# Minimum direct gap and ionisation energy for a set of films with (11-20) faces

The table below gives calculated values of the minimum direct gap and ionisation energy for 14 films with (11-20) faces. All calculations used r2SCAN as implemented in VASP. The crystal structures used here had previously been relaxed with PBEsol.

| crystal | crystal structure | film | minimum direct gap (eV) | ionisation energy (eV) |
|---|---|---|---|---|
| TaAgO3(11-20) | R-3c | 10.9 Å | 2.274 | 5.7 |
| Ga2AsN(11-20) | R3m | 3.6 Å | 2.535 | 5.7 |
| Zn2Hg2TeS3(11-20) | – | 8 Å, Te at the surface | 1.829 | 5.6 |
| MgHgTeSe(11-20) | R3m | 6.7 Å | 1.722 | 5.6 |
| Cd2HgTe2Se(11-20) | P3m1 | 4.5 Å | 2.050 | 5.5 |
| Hg5Se4S(11-20) | R3m | 6.5 Å | 0.972 | 5.5 |
| Al4SbAs2P(11-20) | R3m | 8.1 Å | 1.467 | 5.4 |
| B3PN2(11-20) | P3m1 | 5.5 Å | 1.352 | 5.4 |
| In3SbPN(11-20) | P3m1 | 4.0 Å | 1.692 | 5.3 |
| Si3SnC4(11-20) | P3m1 | 8.0 Å | 0.764 | 5.2 |
| Ga2In2SbAs3(11-20) | R3m | 8.5 Å | 1.264 | 5.1 |
| Ge4SnTe4S(11-20) | R3m | 4.2 Å | 0.849 | 4.7 |
| NaSnN(11-20) | P6_3mc | 6.6 Å | 0.926 | 3.5 |
| Y2MgC2(11-20) | P-6m2 | 7.5 Å | 0.223 | 2.9 |

Across the table, ionisation energy and minimum direct gap broadly rise together. For Hg5Se4S(11-20) and In3SbPN(11-20), the trend does not hold: the ionisation energy is 5.5 eV for Hg5Se4S(11-20) and 5.3 eV for In3SbPN(11-20), whereas the minimum direct gap is 0.972 eV and 1.692 eV, respectively, so the minimum direct gap of Hg5Se4S(11-20) is smaller. At 2.535 eV, the minimum direct gap of Ga2AsN(11-20) is the largest in the table. That of Y2MgC2(11-20), 0.223 eV, is the smallest.